### Calculated values: density and elastic constant C12 of crystals that contain bismuth

Calculation setup: MACE-MPA-0, code MACE 0.3.16. The table gives density and elastic constant C12 for 9 crystals that contain bismuth.

```
crystal        structure  density (g/cm³)  C12 (GPa)
AlGa5BiAs5          P3m1              5.3       44.5
Li4TaNb2BiO12         R3              5.8       52.9
ScFeBi2O6             R3              7.5      106.8
CsBiO2              R-3m              7.5       41.5
GaInBi2O6          P-3m1              7.6      202.8
Zr2InBiTe2         P-4m2              8.3       83.7
AlGaBi2O6             R3              8.4      111.4
RuBiO3               R3c              9.3      155.2
In3Pd8Bi           P-6m2             11.0      127.6
```

Sorting by density roughly sorts by elastic constant C12 as well, with a higher density usually meaning a higher elastic constant C12. Compare AlGaBi2O6 with GaInBi2O6: density 8.4 g/cm³ against 7.6 g/cm³, so AlGaBi2O6 has the higher density. Its elastic constant C12, 111.4 GPa, is still lower than the 202.8 GPa of GaInBi2O6. Density ranges from 5.3 g/cm³ for AlGa5BiAs5 to 11.0 g/cm³ for In3Pd8Bi. 3 of the crystals contain indium. Their mean density is 9.0 g/cm³, compared with 7.3 g/cm³ for the rest. With density at 7.5 g/cm³ and 7.6 g/cm³, ScFeBi2O6 and GaInBi2O6 are almost equal there, yet their elastic constant C12 differs: 106.8 GPa against 202.8 GPa.